**Computed band gap and mean nearest-neighbour distance of selected films with (11-20) faces**

We computed the band gap and mean nearest-neighbour distance of 14 films with (11-20) faces with r2SCAN in the unnamed code. The values are listed below.

<table>
<tr><th>crystal</th><th>crystal structure</th><th>film</th><th>band gap (eV)</th><th>mean nearest-neighbour distance (Å)</th></tr>
<tr><td>MnNiF6(11-20)</td><td>R-3</td><td>7.4 Å</td><td>0.00</td><td>1.800</td></tr>
<tr><td>ZrTiVN3(11-20)</td><td>P3m1</td><td>6.1 Å</td><td>0.00</td><td>1.986</td></tr>
<tr><td>RbSbF6(11-20)</td><td>R-3</td><td>3.9 Å</td><td>6.69</td><td>2.002</td></tr>
<tr><td>YAlInN3(11-20)</td><td>P3m1</td><td>9.7 Å</td><td>0.83</td><td>2.042</td></tr>
<tr><td>ScInN2(11-20)</td><td>R-3m</td><td>6.5 Å</td><td>0.32</td><td>2.121</td></tr>
<tr><td>NbN(11-20)</td><td>WC type</td><td>10.2 Å</td><td>0.00</td><td>2.166</td></tr>
<tr><td>Zn2Cd2SeS3(11-20)</td><td>R3m</td><td>8.0 Å</td><td>2.24</td><td>2.376</td></tr>
<tr><td>ZnHg2SeS2(11-20)</td><td>P3m1</td><td>8.3 Å</td><td>1.31</td><td>2.424</td></tr>
<tr><td>HfP(11-20)</td><td>P6_3/mmc</td><td>7.3 Å</td><td>0.00</td><td>2.507</td></tr>
<tr><td>NiBi(11-20)</td><td>NiAs type</td><td>10.3 Å</td><td>0.00</td><td>2.607</td></tr>
<tr><td>GaHgSbTe(11-20)</td><td>R3m</td><td>6.6 Å</td><td>0.52</td><td>2.659</td></tr>
<tr><td>KBiS2(11-20)</td><td>R-3m</td><td>8.2 Å</td><td>2.38</td><td>2.716</td></tr>
<tr><td>NaBiS2(11-20)</td><td>R-3m</td><td>6.1 Å</td><td>0.65</td><td>2.772</td></tr>
<tr><td>MgPb(11-20)</td><td>R-3m</td><td>8.9 Å</td><td>0.00</td><td>3.054</td></tr>
</table>

The largest mean nearest-neighbour distance in the table belongs to MgPb(11-20), with 3.054 Å, and the smallest mean nearest-neighbour distance to MnNiF6(11-20), with 1.800 Å. The mean nearest-neighbour distance does not follow the band gap in any obvious way here.